The table below lists band gap and lattice parameter a for 13 crystals of space group P-43m, calculated with r2SCAN+D3(BJ) in VASP 6.6.1. Mean atomic masses follow from the formulas alone and are not part of the computed results.

```
crystal    mean atomic mass (u)  band gap (eV)   a (Å)
Si5C3                     22.06            0.0  4.6274
AlIn3N4                   53.43            0.9  4.8222
BeCu3S4                   40.99            0.0  5.0619
SnCl4                     52.10            3.4  5.3109
Sn5C3                     78.70            0.0  5.4416
BeCu3Te4                  88.76            0.0  5.7554
Ga4SbAs3                  78.18            0.5  5.7606
Ga4Sb3P                   84.39            0.2  5.9304
In4As3P                   89.38            0.4  6.0279
SiI4                     107.14            2.2  6.0978
SnI4                     125.26            1.3  6.1549
Al3InSb4                  85.35            1.2  6.2415
NaSrIn3P4                 64.33            0.7  6.2576
```

The lattice parameter a ranges from 4.6274 Å for Si5C3 to 6.2576 Å for NaSrIn3P4. As a tendency, the crystals whose lattice parameter a is larger also show a higher mean atomic mass. NaSrIn3P4 and BeCu3Te4 do not follow the tendency. The lattice parameter a is 6.2576 Å for NaSrIn3P4 and 5.7554 Å for BeCu3Te4, so larger for NaSrIn3P4, while the mean atomic mass of NaSrIn3P4 (64.33 u) is lower than that of BeCu3Te4 (88.76 u). For the 3 entries that contain phosphorus, the mean lattice parameter a comes to 6.0720 Å. The rest of the table averages 5.5274 Å.